# Defect formation energy and maximum gap near the Fermi level in point defects in crystals that contain tin

What follows is a table of defect formation energy and maximum gap near the Fermi level for 9 point defects in crystals that contain tin, all of it calculated with PBEsol in VASP 6.6.1.

\begin{tabular}{lrrrr}
\hline
crystal & crystal structure & defect & defect formation energy (eV) & max. gap near the Fermi level (eV) \\
\hline
Si3Ge2SnN8 & C2 & Si-on-Ge antisite, cell of 28 atoms & -2.25 & 2.36 \\
Si2Ge3SnN8 & C2 & Sn interstitial, cell of 29 atoms & 7.03 & 0.22 \\
GeSn3O8 & Cmmm & Ge-on-Sn antisite (site 1 of 2), cell of 48 atoms & 0.34 & 0.72 \\
Si3Sn3N8 & Pm & Si-on-Sn antisite (site 2 of 3), cell of 28 atoms & -3.86 & 1.63 \\
Ge3Sn3TeSe5 & P3m1 & Ge-on-Sn antisite (site 2 of 3), cell of 36 atoms & 0.38 & 0.22 \\
Na4SnO4 & P-1 & O vacancy (site 3 of 4), cell of 35 atoms & 3.21 & 1.35 \\
HfSnO4 & Cmmm & Sn vacancy, cell of 23 atoms & 12.17 & 2.62 \\
TiGe2SnO8 & Cmmm & O vacancy (next to 2 Ge and 1 Ti), cell of 23 atoms & 4.42 & 0.26 \\
Hf3Sn3N8 & R-3m & N vacancy (next to 2 Hf and 2 Sn), cell of 27 atoms & 1.65 & 0.35 \\
\hline
\end{tabular}

There is no obvious pattern connecting the maximum gap near the Fermi level with the defect formation energy in this set.

Each defect is neutral, and its energy is given for atoms exchanged with the pure elements.